### Volume per atom and density: calculated values for crystals of space group Cmcm

The 11 crystals of space group Cmcm in this table are compared by volume per atom and density. The calculations used PET-MAD-S 1.6 and were run in UPET 0.3.1.

| crystal | volume per atom (Å³) | density (g/cm³) |
|---|---|---|
| AgAu2 | 17.68 | 15.71 |
| CaBi2 | 31.33 | 8.09 |
| NiB | 7.89 | 7.32 |
| TlI | 40.10 | 6.86 |
| GaIn3Te4 | 32.51 | 5.90 |
| ZrSi | 17.69 | 5.60 |
| VInO4 | 13.60 | 4.68 |
| Ca2InN | 21.97 | 3.95 |
| BaSi6 | 19.98 | 3.63 |
| NaBF4 | 11.57 | 2.63 |
| AlCl3 | 23.82 | 2.32 |

No crystal in the table exceeds the density of AgAu2, which is 15.71 g/cm³, and none falls below that of AlCl3, which is 2.32 g/cm³. In this set of crystals, volume per atom and density appear to be unrelated. In formula form: density in g/cm³ = 1.6605 × (mean atomic mass in u) / (volume per atom in Å³). With volumes per atom of 17.68 Å³ and 17.69 Å³, AgAu2 and ZrSi are almost equal in volume per atom. Their densities, 15.71 g/cm³ and 5.60 g/cm³, are not.